This table lists maximum atomic spin moment and density of states near the Fermi level for 15 crystals of space group R-3m, all calculated with PBE in VASP 6.6.1.

| crystal | max. spin moment of an atom (μB) | DOS within 0.2 eV of the Fermi level (states/eV per atom) |
|---|---|---|
| Ni2Cu3Rh3 | 0.5 | 1.41 |
| Ni3Pt | 0.7 | 1.61 |
| TiNbAl2Co4 | 0.9 | 0.45 |
| MnW3 | 1.7 | 0.81 |
| Sc2Al3Fe | 1.8 | 0.89 |
| NbCrC2 | 1.8 | 0.52 |
| Co2PtRh | 1.9 | 1.25 |
| Co3Pd2 | 1.9 | 1.04 |
| Zr2FeCo3 | 1.9 | 1.07 |
| FeW3 | 2.3 | 0.75 |
| FeNi4Ru3 | 2.6 | 1.46 |
| FeAu4 | 3.0 | 0.61 |
| Mn2GaAg4Si | 3.9 | 0.33 |
| Mn3Cu2O5 | 4.2 | 0.41 |
| SrSm | 5.7 | 4.50 |

There's no obvious trend connecting maximum atomic spin moment with density of states near the Fermi level in these data. The largest maximum atomic spin moment in the table belongs to SrSm, at 5.7 μB, and the smallest to Ni2Cu3Rh3, at 0.5 μB. If you split off the 3 crystals that contain nickel, their average maximum atomic spin moment is 1.3 μB, compared with 2.6 μB for the others.